In this example we consider 7 crystals of four elements. For each of them the minimum direct gap, effective hole mass and effective electron mass were calculated at the revTPSS level using VASP 6.6.1, and the results are collected in the following table. All structures had been relaxed beforehand, using PBE.

| crystal | structure | minimum direct gap (eV) | hole mass (mₑ) | electron mass (mₑ) |
|---|---|---|---|---|
| YSc3InN5 | R3m | 1.36 | 0.41 | 0.342 |
| Al2InBN4 | P3m1 | 1.00 | 0.63 | 0.265 |
| Ba2TiPbO6 | Fm-3m | 1.41 | 1.14 | 0.355 |
| LuYAl2O6 | P-3m1 | 3.90 | 1.15 | 0.367 |
| YScAl2O6 | P-3m1 | 4.10 | 1.16 | 0.396 |
| LaYAl2O6 | P-3m1 | 3.63 | 1.64 | 0.378 |
| Li2ZrTeO6 | R3 | 3.39 | 2.58 | 0.770 |

In most cases, a crystal whose minimum direct gap is larger also has an effective electron mass that is larger. The trend does not hold for LuYAl2O6 and Li2ZrTeO6. Although the minimum direct gap of LuYAl2O6 is larger (3.90 eV compared with 3.39 eV), its effective electron mass of 0.367 mₑ is smaller than the 0.770 mₑ of Li2ZrTeO6. Among these crystals, the minimum direct gap is largest for YScAl2O6 and smallest for Al2InBN4, with values of 4.10 eV and 1.00 eV respectively.